Calculated mean nearest-neighbour distance and surface energy for films with (010) faces

Below are the mean nearest-neighbour distance and surface energy of 16 films with (010) faces. The calculations used CHGNet 0.3.0 as implemented in the chgnet package.

| crystal | crystal structure | film | mean nearest-neighbour distance (Å) | surface energy (J/m²) |
|---|---|---|---|---|
| ZrO2(010) | P2_1/c | 7.9 Å | 2.05 | 1.588 |
| Ta2AsP(010) | Imm2 | 6.8 Å | 2.53 | 1.366 |
| HfPdSi(010) | Pnma | 5.8 Å | 2.53 | 1.253 |
| TiSiGe(010) | Fdd2 | 4.3 Å | 2.64 | 0.917 |
| InAlN2(010) | Pmc2_1 | 11.6 Å | 1.96 | 0.818 |
| La2NiSnO6(010) | P2_1/c | 11.6 Å | 2.12 | 0.777 |
| ZrHfO4(010) | P2_1/m | 7.1 Å | 2.03 | 0.729 |
| Li2TiCoO4(010) | C2/m | 5.9 Å | 1.92 | 0.679 |
| PdGe(010) | Pnma | 5.4 Å | 2.52 | 0.632 |
| HfTiO4(010) | Pc | 5.0 Å | 1.92 | 0.619 |
| Ta2O5(010) | Cmmm | 19.5 Å | 1.95 | 0.485 |
| Nb2O5(010) | Pmmn | 19.3 Å | 1.89 | 0.438 |
| TaVO5(010) | P2_1/m | 5.6 Å | 1.79 | 0.369 |
| RuWO5(010) | Amm2 | 3.9 Å | 1.88 | 0.357 |
| Al6Sb3As2P(010) | Cm | 12.5 Å | 2.46 | 0.342 |
| ZnWO4(010) | P2/c | 11.4 Å | 1.90 | 0.288 |

The surface energy ranges from 0.288 J/m² for ZnWO4(010) to 1.588 J/m² for ZrO2(010). The mean nearest-neighbour distance and the surface energy tend to rise together: a larger mean nearest-neighbour distance usually comes with a higher surface energy. Al6Sb3As2P(010) and Li2TiCoO4(010) go against this tendency. Al6Sb3As2P(010) has the larger mean nearest-neighbour distance (2.46 Å against 1.92 Å), yet its surface energy is lower: 0.342 J/m² against 0.679 J/m².